# Computed elastic constant C13 and bulk modulus, crystals of space group I4mm

Calculations with EAM in LAMMPS 22 Jul 2025 gave the elastic constant C13 and bulk modulus of the 13 crystals of space group I4mm in this table.

```
crystal    C13 (GPa)  bulk modulus (GPa)
CoNiPt           175               192.5
FeNi3Pt          161               163.7
CoNiPd           146               164.2
CoNiCu           130               157.1
Ta2W2Mo          182               243.7
Fe2Co2Ni         156               164.6
Fe2Co2Pd3        166               179.4
FeCoPd           160               165.3
CoPdPt           209               237.9
CoNi2Pd2         143               159.9
Fe2Co2Ni3        140               158.1
Fe2CoNi2         139               148.3
Fe2CoPd2         172               179.8
```

Ta2W2Mo has the highest bulk modulus in the table, 243.7 GPa. Fe2CoNi2 has the lowest bulk modulus, 148.3 GPa. Where the elastic constant C13 is higher, the bulk modulus tends to be higher as well. FeNi3Pt and Fe2Co2Ni go against it. Although the elastic constant C13 of FeNi3Pt (161 GPa) is higher than that of Fe2Co2Ni (156 GPa), its bulk modulus (163.7 GPa) is lower than the 164.6 GPa of Fe2Co2Ni. Averaged over the 8 crystals that contain nickel, the bulk modulus is 163.6 GPa, against 201.2 GPa for the others.